### Mean nearest-neighbour distance, minimum direct gap and formation energy across crystals that contain carbon

For 14 crystals that contain carbon we calculated the mean nearest-neighbour distance, minimum direct gap and formation energy with PW91 in SIESTA, and the results are gathered in the table below. While the other values are calculated, the mean atomic mass is read off from the composition given by the formula.

```
crystal,mean nearest-neighbour distance (Å),mean atomic mass (u),minimum direct gap (eV),formation energy (eV/atom)
CO2 (P3_221),1.41,14.67,6.120,-0.7615
CO2 (P6_422),1.41,14.67,5.990,-0.6024
CO2 (P6_222),1.41,14.67,5.990,-0.6024
Si2GeCO8 (C2),1.56,22.40,4.144,-1.8711
SiC (wurtzite),1.90,20.05,3.923,-0.2535
GeC2O6 (C222),1.44,21.41,3.623,-0.8289
GeCO4 (Cc),1.54,24.77,3.413,-1.1416
SiC (P3m1),1.90,20.05,2.878,-0.2508
TiC2O6 (C222),1.44,18.65,2.770,-1.5218
Si2SnC3 (P3m1),1.94,35.15,2.460,0.2698
BC2N (P222_1),1.56,12.21,2.237,-0.3116
Si2PbC3 (P3m1),1.95,49.90,1.229,0.5809
GeSe4C (Cc),2.15,66.75,1.093,0.2893
BPC2 (P222_1),1.72,16.45,0.874,0.1669
```

As a rule of thumb for this table, a larger minimum direct gap goes along with a smaller mean nearest-neighbour distance, though not in every case. One exception to this is SiC (wurtzite), which has a larger minimum direct gap than TiC2O6 (3.923 eV against 2.770 eV), yet its mean nearest-neighbour distance of 1.90 Å is larger than the 1.44 Å of TiC2O6. A further exception is found in SiC (P3m1) and BC2N, where SiC (P3m1) has the larger minimum direct gap of the two (2.878 eV versus 2.237 eV) while its mean nearest-neighbour distance (1.90 Å) is larger than that of BC2N (1.56 Å). Averaged over the 7 crystals that contain oxygen, the minimum direct gap is 4.579 eV, compared with 2.099 eV for the rest.